# Calculated values of mean nearest-neighbour distance, work function and surface energy across films that contain niobium

Using GPAW at the PBE level, we calculated the mean nearest-neighbour distance, work function and surface energy of 11 films that contain niobium. The results are tabulated below.

| crystal | crystal structure | film | mean nearest-neighbour distance (Å) | work function (eV) | surface energy (J/m²) |
|---|---|---|---|---|---|
| Nb3Te4(0001) | P6_3/m | 7.3 Å | 2.713 | 4.4 | 0.782 |
| NbWO4(100) | I-4m2 | 4.0 Å | 1.897 | 3.9 | 0.944 |
| TaNb2C3(001) | I4/mmm | 13.5 Å | 2.179 | 3.5 | 1.458 |
| NbVAs4(010) | Cm | 8.4 Å | 2.529 | 4.5 | 1.471 |
| HfNbCN(110) | P4/mmm | 6.7 Å | 2.191 | 3.0 | 1.490 |
| NbC(110) | zinc blende | 6.8 Å | 2.031 | 3.9 | 1.909 |
| NbAs(100) | I4_1md | 6.9 Å | 2.564 | 4.6 | 2.168 |
| TaNbN2(11-20) | P-6m2 | 6.0 Å | 2.072 | 3.9 | 2.492 |
| TaNbP2(010) | Cm | 5.0 Å | 2.457 | 4.6 | 2.711 |
| TiNbC(11-20) | P3m1 | 6.2 Å | 2.071 | 3.3 | 2.765 |
| NbN(11-20) | WC type | 7.4 Å | 2.144 | 4.0 | 2.855 |

At 2.855 J/m², the surface energy of NbN(11-20) is the highest in the set. At the other end, Nb3Te4(0001) has a surface energy of 0.782 J/m². In this table, the surface energy and the mean nearest-neighbour distance show no clear relationship.